### Table: density and volume per atom, crystals that contain nitrogen

Table of density and volume per atom, calculated with PET-OMAD-S in UPET, covering 9 crystals that contain nitrogen. Mean atomic mass comes straight from the formula, not from the calculations.

```
crystal    structure  mean atomic mass (u)  density (g/cm³)  volume per atom (Å³)
B2PN             R3m                 16.65             3.19                  8.67
Sc3Si6N11       P4bm                 22.87             3.35                 11.33
Al2AsN        P4/mmm                 35.72             4.35                 13.62
Sc2VN3         P-3m1                 30.48             5.04                 10.03
GaInSb2N4        I-4                 60.51             6.37                 15.77
CsRbW4N12      F-43m                 62.32             6.37                 16.24
VN          P6_3/mmc                 32.47             6.44                  8.37
Zr3Hf3N8        Imm2                 65.80             8.32                 13.13
Nb2MoN3        P-62m                 53.96             8.77                 10.22
```

Range of volume per atom: from 8.37 Å³ for VN up to 16.24 Å³ for CsRbW4N12. The volume per atom broadly follows the mean atomic mass: a higher mean atomic mass usually comes with a larger volume per atom. VN goes against this: its mean atomic mass is higher than that of Sc3Si6N11 (32.47 u against 22.87 u), yet its volume per atom of 8.37 Å³ is smaller than the 11.33 Å³ of Sc3Si6N11. Zr3Hf3N8 and GaInSb2N4 likewise break the pattern. Although the mean atomic mass of Zr3Hf3N8 is higher (65.80 u against 60.51 u), its volume per atom is smaller (13.13 Å³ against 15.77 Å³).